## Electron affinity, band gap, mean nearest-neighbour distance and surface energy of films with (110) faces

Here we have 12 films with (110) faces, and for each one the table lists the electron affinity, band gap, mean nearest-neighbour distance and surface energy, all calculated with PBEsol in the unnamed code.

| crystal | crystal structure | film | electron affinity (eV) | band gap (eV) | mean nearest-neighbour distance (Å) | surface energy (J/m²) |
|---|---|---|---|---|---|---|
| PbS(110) | rock salt | 18.8 Å | 4.227 | 0.000 | 2.842 | 0.48 |
| YPO4(110) | I4_1/amd | 4.9 Å | 2.862 | 4.539 | 1.668 | 0.93 |
| AlP(110) | zinc blende | 9.7 Å | 4.814 | 0.913 | 2.343 | 1.00 |
| Ca2Ge3O8(110) | C2/m | 5.1 Å | 3.967 | 3.092 | 1.845 | 0.88 |
| Mg2SbN3(110) | Cmc2_1 | 15.4 Å | 4.304 | 1.201 | 1.994 | 1.68 |
| HfSiO4(110) | I4_1/amd | 9.3 Å | 3.428 | 4.480 | 1.717 | 1.36 |
| ZrO2(110) | P2_1/c | 10.9 Å | 2.187 | 3.722 | 2.038 | 1.36 |
| LiGe2N3(110) | Cmc2_1 | 4.8 Å | 3.287 | 2.159 | 1.823 | 1.45 |
| SnSeS(110) | Imma | 8.0 Å | 5.143 | 0.673 | 2.557 | 0.33 |
| Ba2FeBiO6(110) | Fm-3m | 5.8 Å | 4.156 | 0.855 | 1.993 | 0.59 |
| Sc2Si2O7(110) | C2/m | 15.2 Å | 3.103 | 4.112 | 1.709 | 0.96 |
| MgSe(110) | rock salt | 9.7 Å | 4.029 | 0.770 | 2.637 | 0.85 |

As a rough rule in this table, a larger electron affinity goes along with a smaller band gap, with some exceptions. Take Mg2SbN3(110) and MgSe(110), though. The electron affinity of Mg2SbN3(110) is larger, 4.304 eV to 4.029 eV, but its band gap, at 1.201 eV, is larger than the 0.770 eV of MgSe(110).